# Elastic constant C33, minimum optical phonon frequency and volume per atom of crystals that contain iridium

The table below holds elastic constant C33, minimum optical phonon frequency and volume per atom for 8 crystals that contain iridium. All values were calculated with SevenNet-l3i5 using SevenNet.

```
crystal     structure  C33 (GPa)  min. optical phonon at Γ (cm⁻¹)  volume per atom (Å³)
TiIrO3            R3c     364.02                             54.9                  10.8
NiIrGe       P6_3/mmc     328.11                            −49.9                  13.1
Lu4Zn2CuIr       R-3m     123.68                             45.4                  20.2
AlNiCuIr          R3m     293.37                             80.7                  12.6
Al4CoRhIr2     P4/mmm     252.91                             90.5                  13.2
CsLaIrO4         I4mm     260.95                             41.3                  15.5
Ti2MnIr        P4/mmm     210.85                            113.8                  14.5
Ni4Ir5         I4/mmm     329.12                             88.5                  13.1
```

Of all entries, Ti2MnIr has the highest minimum optical phonon frequency and NiIrGe the lowest (113.8 cm⁻¹ and −49.9 cm⁻¹). Minimum optical phonon frequency and elastic constant C33 show no consistent trend here. In the table below, a negative phonon frequency stands for an imaginary one. Where such a value appears, the structure is not stable as given.